The mean nearest-neighbour distance and density of states near the Fermi level of crystals that contain selenium

Below, 11 crystals that contain selenium are compared by their mean nearest-neighbour distance and density of states near the Fermi level, each calculated with r2SCAN+D3(BJ) as implemented in GPAW.

```
crystal             mean nearest-neighbour distance (Å)  DOS within 0.2 eV of the Fermi level (states/eV per atom)
NbInTe2Se2 (P-6m2)                                 2.77                                                      1.142
GaSe (NiAs type)                                   2.73                                                      0.269
MgSnTeSe (P-6m2)                                   2.73                                                      0.512
ZrHfTeSe3 (P3m1)                                   2.71                                                      0.133
Hf3Te2Se2S2 (C2/m)                                 2.63                                                      0.097
NbPt2Te3Se3 (P3m1)                                 2.62                                                      0.444
TaPt2Te3Se3 (P3m1)                                 2.61                                                      0.421
GaIn2Se4 (P3m1)                                    2.56                                                      0.430
TaMoSe4 (Cm)                                       2.55                                                      0.504
GaIn2Se2S2 (P3m1)                                  2.49                                                      0.430
PdSe2 (Pnnm)                                       2.45                                                      0.543
```

No obvious connection between the mean nearest-neighbour distance and the density of states near the Fermi level emerges from these values.